**Calculated net spin moment per atom and band gap of crystals of the CdI2 type**

The table below lists net spin moment per atom and band gap for 7 crystals of the CdI2 type. All values were calculated at the r2SCAN level with GPAW. The input structures were relaxed with rev-vdW-DF2 prior to this work.

```json
[
  {"crystal": "MnI2", "net moment per atom (μB)": 1.7, "band gap (eV)": 1.93},
  {"crystal": "NiI2", "net moment per atom (μB)": 0.7, "band gap (eV)": 1.02},
  {"crystal": "CoI2", "net moment per atom (μB)": 1.0, "band gap (eV)": 0.37},
  {"crystal": "FeBr2", "net moment per atom (μB)": 1.3, "band gap (eV)": 0.00},
  {"crystal": "MnTe2", "net moment per atom (μB)": 1.0, "band gap (eV)": 0.00},
  {"crystal": "ReTe2", "net moment per atom (μB)": 0.5, "band gap (eV)": 0.00},
  {"crystal": "FeCl2", "net moment per atom (μB)": 1.3, "band gap (eV)": 0.00}
]
```

The net spin moment per atom ranges from 0.5 μB for ReTe2 to 1.7 μB for MnI2. Sorting the crystals by band gap gives no systematic ordering of the net spin moment per atom.